# Table of change in volume per atom and substitution energy for point defects in crystals that contain hafnium

For this report I calculated the change in volume per atom and substitution energy of 13 point defects in crystals that contain hafnium with r2SCAN, using VASP 6.6.1, and the results are collected in the table.

```json
[
  {"crystal": "Hf2TiC3", "crystal structure": "P-3m1", "defect": "V-doped, cell of 24 atoms", "change in volume (%)": -1.04, "substitution energy (eV)": 1.2},
  {"crystal": "Hf4BC3", "crystal structure": "Pm-3m", "defect": "O-doped, cell of 32 atoms", "change in volume (%)": -1.02, "substitution energy (eV)": -5.9},
  {"crystal": "Hf4CN", "crystal structure": "Cmmm", "defect": "Ta-doped, cell of 24 atoms", "change in volume (%)": -0.98, "substitution energy (eV)": 0.3},
  {"crystal": "ZrHf2Al", "crystal structure": "Pmm2", "defect": "Ta-doped, cell of 32 atoms", "change in volume (%)": -0.80, "substitution energy (eV)": 0.4},
  {"crystal": "Hf2TiCN2", "crystal structure": "P-3m1", "defect": "Nb-doped, cell of 24 atoms", "change in volume (%)": -0.77, "substitution energy (eV)": 1.3},
  {"crystal": "HfRh3", "crystal structure": "Cu3Au type", "defect": "Zr-doped, cell of 32 atoms", "change in volume (%)": 0.19, "substitution energy (eV)": 0.2},
  {"crystal": "Hf2Ge", "crystal structure": "I4/mcm", "defect": "Ga-doped, cell of 24 atoms", "change in volume (%)": 0.27, "substitution energy (eV)": 0.6},
  {"crystal": "HfTi3Si8", "crystal structure": "Amm2", "defect": "Ga-doped, cell of 36 atoms", "change in volume (%)": 0.47, "substitution energy (eV)": -0.1},
  {"crystal": "HfW2", "crystal structure": "cubic Laves", "defect": "Y-doped, cell of 24 atoms", "change in volume (%)": 1.12, "substitution energy (eV)": 1.3},
  {"crystal": "HfSiO4", "crystal structure": "I4_1/amd", "defect": "Cd-doped, cell of 36 atoms", "change in volume (%)": 1.87, "substitution energy (eV)": 12.9},
  {"crystal": "ZrHfTi2Si4", "crystal structure": "P-1", "defect": "In-doped, cell of 32 atoms", "change in volume (%)": 2.06, "substitution energy (eV)": 1.8},
  {"crystal": "HfSiC2", "crystal structure": "P3m1", "defect": "P-doped, cell of 32 atoms", "change in volume (%)": 3.27, "substitution energy (eV)": 2.0},
  {"crystal": "HfN", "crystal structure": "rock salt", "defect": "P-doped, cell of 32 atoms", "change in volume (%)": 3.41, "substitution energy (eV)": 3.7}
]
```

As far as I can see, the substitution energy tends to be higher where the change in volume per atom is larger, with some exceptions. For Ga-doped HfTi3Si8 and V-doped Hf2TiC3, the relation is reversed. The change in volume per atom of Ga-doped HfTi3Si8 is larger (0.47 % against -1.04 %), but its substitution energy is lower (-0.1 eV against 1.2 eV). The defects are neutral, and their energies are for atoms exchanged with the pure elements.